Crystals that contain oxygen: band gaps

Let's look at 17 crystals that contain oxygen. We use VASP 6.6.1 with r2SCAN+D3(BJ) to calculate their band gaps, and the table sums them up. The geometry comes from another method: we relax each crystal structure with PBEsol before computing anything else. Unlike the other columns, the mean atomic mass follows from the formula rather than from the calculations.

| crystal | band gap (eV) | mean atomic mass (u) |
|---|---|---|
| InSnIO3 (Pmmm) | 0.00 | 68.07 |
| AgO (P4_2/mmc) | 0.00 | 61.93 |
| InAu3O2 (Pmma) | 0.00 | 122.95 |
| CdO (wurtzite) | 0.15 | 64.20 |
| GaIn3Cu4O8 (P2/m) | 0.71 | 49.77 |
| Bi2SO2 (I4/mmm) | 1.16 | 96.40 |
| K2Na2I2O (I4/mmm) | 1.98 | 56.28 |
| SnSiO4 (Cmmm) | 2.85 | 35.13 |
| Si2GeSnO8 (Imm2) | 3.35 | 31.29 |
| In2Si2O7 (C2/m) | 3.57 | 36.16 |
| CaSnO3 (R-3) | 3.73 | 41.36 |
| SiGeN2O (P1) | 4.31 | 28.95 |
| CO2 (P2_13) | 4.65 | 14.67 |
| LaAlO3 (Cmcm) | 5.01 | 42.78 |
| Li4SiO4 (Cmcm) | 6.14 | 13.32 |
| SiO2 (P2_13) | 6.27 | 20.03 |
| SiO2 (rutile) | 6.31 | 20.03 |

Averaging the band gap over the 7 crystals that contain silicon gives 4.69 eV. Over the remaining crystals it gives 1.74 eV. When the mean atomic mass goes up, the band gap mostly goes down.

LaAlO3 breaks this: its mean atomic mass is 42.78 u against 31.29 u for Si2GeSnO8, so it has the higher mean atomic mass, yet its band gap of 5.01 eV is larger than the 3.35 eV of Si2GeSnO8. Bi2SO2 and AgO break the pattern too: Bi2SO2 has the higher mean atomic mass (96.40 u against 61.93 u), yet its band gap is larger, 1.16 eV against 0.00 eV.